Maximum atomic spin moment and band gap on the k-point mesh in crystals of space group P2_1/m that contain oxygen, computed values

Using VASP 6.6.1 with r2SCAN, maximum atomic spin moment and band gap on the k-point mesh were calculated for 10 crystals of space group P2_1/m that contain oxygen. The table gives the results. All calculations start from structures relaxed with PBE+U. A gap below 0.1 eV counts as zero. Mean atomic mass follows from the chemical formula alone and is given for comparison.

| crystal | max. spin moment of an atom (μB) | gap on the k-point mesh (eV) | mean atomic mass (u) |
|---|---|---|---|
| V3AgO8 | 0.0 | 0.9 | 32 |
| SrV3O8 | 0.9 | 1.0 | 31 |
| Li2Ti2VO7 | 1.0 | 0.9 | 23 |
| TlNiO2F2 | 1.0 | 0.0 | 56 |
| CrTlO2F2 | 1.2 | 0.9 | 54 |
| Na4Li2NiO4 | 1.6 | 1.4 | 21 |
| Mn2FePb2O8 | 3.6 | 0.3 | 54 |
| CdFe2GeO5 | 3.7 | 0.0 | 42 |
| VMnO3F2 | 3.7 | 1.2 | 27 |
| Fe2OsReO8 | 4.0 | 0.0 | 51 |

Averaged over the 3 crystals that contain iron, the band gap on the k-point mesh is 0.1 eV, against 0.9 eV for the rest. Sorting by mean atomic mass puts the crystals roughly, but not strictly, in order of falling band gap on the k-point mesh. Not every pair fits. CrTlO2F2 has 54 u for the mean atomic mass and CdFe2GeO5 has 42 u, but the band gap on the k-point mesh of CrTlO2F2 (0.9 eV) is larger than that of CdFe2GeO5 (0.0 eV).